**Crystals of space group I-4m2 compared by estimated Vickers hardness, lattice parameter a and longitudinal speed of sound**

This brief covers 13 crystals of space group I-4m2. For each, it gives estimated Vickers hardness, lattice parameter a and longitudinal speed of sound. The values come from GFN1-xTB calculations run in tblite 0.8.0.

| crystal | estimated Vickers hardness (GPa) | a (Å) | longitudinal speed of sound (km/s) |
|---|---|---|---|
| AlGa4SbAs4 | 4.0 | 4.120 | 4.33 |
| AlIn2P3 | 4.2 | 4.151 | 5.22 |
| Al2In3P5 | 4.2 | 4.136 | 5.33 |
| Si2Sn | 4.5 | 4.129 | 5.44 |
| Ga5As4P | 4.5 | 4.065 | 4.55 |
| AlGa4As4N | 4.5 | 3.940 | 4.60 |
| Al3Ga4As6P | 4.6 | 4.024 | 4.82 |
| Si4Ge5Sn | 5.0 | 4.082 | 5.36 |
| Ga3AsP2 | 5.3 | 4.023 | 5.19 |
| AlGa2P3 | 5.7 | 3.975 | 6.07 |
| Ge4C | 6.6 | 3.799 | 5.35 |
| Si4SnC5 | 18.1 | 3.193 | 9.26 |
| Si4GeC5 | 19.9 | 3.189 | 10.24 |

Sorting by estimated Vickers hardness roughly sorts by longitudinal speed of sound too. The crystals with a higher estimated Vickers hardness mostly show a higher longitudinal speed of sound. The trend fails for Ga3AsP2 and Si2Sn. By estimated Vickers hardness, Ga3AsP2 is ahead: 5.3 GPa against 4.5 GPa. By longitudinal speed of sound, the result is lower for Ga3AsP2: 5.19 km/s against 5.44 km/s. Of the crystals listed, 3 contain carbon. On average, their longitudinal speed of sound is 8.28 km/s. For the others it is 5.09 km/s. These calculations do not show whether all of these crystals can be made. Some exist only on paper.